We start with 12 crystals of three elements. Their formation energy, density of states near the Fermi level and mean nearest-neighbour distance were calculated with PBE in GPAW 26.7.0, and the table shows the results.

```
crystal    structure  formation energy (eV/atom)  DOS within 0.2 eV of the Fermi level (states/eV per atom)  mean nearest-neighbour distance (Å)
Co3Ni3Mo2       P4mm                      0.0133                                                        1.2                                2.528
Nb3W2Mo         P3m1                     -0.0619                                                        0.7                                2.784
TiWSe5          I4mm                     -0.1998                                                        0.6                                2.398
NiAuPb4         I422                      0.0258                                                        0.6                                2.986
BaGa4Au3      P4/mmm                     -0.4829                                                        0.4                                2.791
Zr4Si3Ge        P2/m                     -0.5889                                                        0.4                                2.732
Ag2AuSb         P3m1                      0.1170                                                        0.4                                2.939
Ni3PtSi4          Pm                     -0.5288                                                        0.3                                2.325
SrAl2Ga2        Imm2                     -0.3206                                                        0.2                                2.781
Pt4Si3Ge         R3m                     -0.4593                                                        0.2                                2.516
Ge2SnPb3        P3m1                      0.2064                                                        0.2                                2.803
Zn3TeO2         Imm2                     -0.9052                                                        0.1                                2.123
```

The mean nearest-neighbour distance ranges from 2.123 Å for Zn3TeO2 up to 2.986 Å for NiAuPb4. A higher formation energy and a larger mean nearest-neighbour distance tend to go together in these crystals, even if not every crystal fits the pattern. Not every pair follows this pattern. Compare Co3Ni3Mo2 and BaGa4Au3: Co3Ni3Mo2 has the higher formation energy, 0.0133 eV/atom to -0.4829 eV/atom, and still its mean nearest-neighbour distance, 2.528 Å, is smaller than the 2.791 Å of BaGa4Au3. Another exception is found with TiWSe5 and Zr4Si3Ge. TiWSe5 has the higher formation energy of the two (-0.1998 eV/atom against -0.5889 eV/atom), yet its mean nearest-neighbour distance is smaller than that of Zr4Si3Ge (2.398 Å against 2.732 Å).